### Films that contain strontium: surface energy, band gap and electron affinity

The table below covers 9 films that contain strontium. For each one it gives the surface energy, band gap and electron affinity as I computed them with PBEsol in VASP 6.6.1.

<table>
<tr><th>crystal</th><th>crystal structure</th><th>film</th><th>surface energy (J/m²)</th><th>band gap (eV)</th><th>electron affinity (eV)</th></tr>
<tr><td>BaSrCl4(101)</td><td>P4/mmm</td><td>12.3 Å</td><td>0.2</td><td>5.137</td><td>1.97</td></tr>
<tr><td>SrS(001)</td><td>rock salt</td><td>12.0 Å</td><td>0.4</td><td>2.339</td><td>2.22</td></tr>
<tr><td>BaSrO4(100)</td><td>Pmn2_1</td><td>7.6 Å</td><td>0.5</td><td>2.411</td><td>0.98</td></tr>
<tr><td>Sr3AlN3(0001)</td><td>P6_3/m</td><td>5.3 Å</td><td>0.6</td><td>0.750</td><td>2.52</td></tr>
<tr><td>SrF2(110)</td><td>fluorite</td><td>14.3 Å</td><td>0.6</td><td>5.626</td><td>0.86</td></tr>
<tr><td>SrCdSnH2(11-20)</td><td>P3m1</td><td>9.5 Å</td><td>0.6</td><td>0.511</td><td>3.81</td></tr>
<tr><td>Sr3P4(010)</td><td>Fdd2</td><td>8.6 Å</td><td>0.6</td><td>1.003</td><td>2.22</td></tr>
<tr><td>Sr2TiO4(001)</td><td>I4/mmm</td><td>18.8 Å</td><td>0.7</td><td>1.973</td><td>2.11</td></tr>
<tr><td>BaSrZrTiO6(100)</td><td>I-4</td><td>11.4 Å</td><td>1.1</td><td>2.846</td><td>3.21</td></tr>
</table>

The band gap and the electron affinity run against each other fairly well: a larger band gap mostly means a smaller electron affinity, with some exceptions. I'd point to BaSrZrTiO6(100) and Sr2TiO4(001) as one exception. The band gap is 2.846 eV for BaSrZrTiO6(100) and 1.973 eV for Sr2TiO4(001), while the electron affinity is 3.21 eV for BaSrZrTiO6(100) and 2.11 eV for Sr2TiO4(001), so the electron affinity of BaSrZrTiO6(100) is larger despite its larger band gap. Of all the entries, SrCdSnH2(11-20) comes out with the largest electron affinity (3.81 eV), while the smallest electron affinity belongs to SrF2(110) (0.86 eV).